The following table holds mean nearest-neighbour distance and maximum zone-centre phonon frequency without LO shift of 7 crystals of space group I4/mmm that contain silicon, as computed with SevenNet-0 in SevenNet 0.13.0.

```
crystal   mean nearest-neighbour distance (Å)  max. phonon at Γ, no LO shift (cm⁻¹)
NbSi2                                   2.692                                   261
ThOs2Si2                                2.584                                   342
ZrCo2Si6                                2.370                                   381
Si                                      2.350                                   453
ZrCo2Si2                                2.374                                   452
VSi2                                    2.553                                   364
TaSi2                                   2.706                                   279
```

The mean nearest-neighbour distance spans from 2.350 Å for Si to 2.706 Å for TaSi2. We see a general tendency for a higher maximum zone-centre phonon frequency without LO shift to go with a smaller mean nearest-neighbour distance. Not every pair follows the pattern. For ZrCo2Si2 and ZrCo2Si6, the maximum zone-centre phonon frequencies without LO shift are 452 cm⁻¹ and 381 cm⁻¹, so ZrCo2Si2 has the higher maximum zone-centre phonon frequency without LO shift, yet the mean nearest-neighbour distances are 2.374 Å and 2.370 Å, and the mean nearest-neighbour distance of ZrCo2Si2 is the larger one. Replacing one element by the next heavier member of its group raises the mean nearest-neighbour distance each time: VSi2 2.553 Å, NbSi2 2.692 Å, TaSi2 2.706 Å.